Maximum atomic spin moment and density of states near the Fermi level of crystals that contain calcium

PW91 calculations in GPAW give the maximum atomic spin moment and density of states near the Fermi level of the 8 crystals that contain calcium listed here. The crystal structures come from an earlier relaxation with PBEsol.

| crystal | structure | max. spin moment of an atom (μB) | DOS within 0.2 eV of the Fermi level (states/eV per atom) |
|---|---|---|---|
| CaCr2AsP | I4mm | 1.21 | 0.89 |
| CaMn2AsP | I4mm | 1.52 | 0.57 |
| Ca3TiAs2C | P-6m2 | 0.57 | 0.56 |
| CaCo2AsP | I4mm | 0.53 | 0.55 |
| Ca2Fe2S2OF2 | I4/mmm | 2.67 | 0.45 |
| SrCaHfIrO6 | I-4 | 0.55 | 0.43 |
| SrCaNbFeO6 | F-43m | 0.92 | 0.38 |
| SrCaTaFeO6 | F-43m | 3.80 | 0.23 |

Here the density of states near the Fermi level says little about the maximum atomic spin moment. Of all entries, CaCr2AsP has the highest density of states near the Fermi level (0.89 states/eV per atom) and SrCaTaFeO6 the lowest (0.23 states/eV per atom). The 4 crystals that contain oxygen have a mean density of states near the Fermi level of 0.37 states/eV per atom, the others one of 0.64 states/eV per atom.